# Calculated entropy at 298 K, elastic constant C44 and heat capacity at 300 K for crystals of space group P-4m2

The table below lists 10 crystals of space group P-4m2 with their entropy at 298 K, elastic constant C44 and heat capacity at 300 K. All of these values come from PET-OMAD-S calculations run in UPET.

```
crystal   entropy at 298 K (J/(K·mol of atoms))  C44 (GPa)  isobaric heat capacity at 300 K (J/(K·mol of atoms))
GaAl3As4                                  29.58       48.0                                                 22.51
Al3InP4                                   24.37       48.4                                                 21.28
Ga3AlAs4                                  32.44       48.4                                                 23.14
Al4AsP3                                   23.19       53.3                                                 21.13
Zn2TeS                                    35.38       35.0                                                 23.61
AlInP2                                    27.22       43.8                                                 21.78
Cd2SeS                                    40.13       21.6                                                 23.70
Cd3HgS4                                   38.42       24.4                                                 23.29
Zn4Te3Se                                  39.98       32.1                                                 24.21
In4AsP3                                   33.86       40.1                                                 22.98
```

Of all the crystals here, Al4AsP3 has the highest elastic constant C44, at 53.3 GPa, and Cd2SeS has the lowest, at 21.6 GPa. As a rough pattern, crystals with a higher entropy at 298 K tend to have a lower elastic constant C44, though not every pair follows it. Not every pair fits. For Ga3AlAs4 the entropy at 298 K is 32.44 J/(K·mol of atoms) and for AlInP2 it is 27.22 J/(K·mol of atoms), so Ga3AlAs4 is ahead there. Its elastic constant C44, however, is higher: 48.4 GPa for Ga3AlAs4, 43.8 GPa for AlInP2. For the 3 crystals that contain sulfur, the elastic constant C44 averages 27.0 GPa, compared with 44.9 GPa for the remaining ones.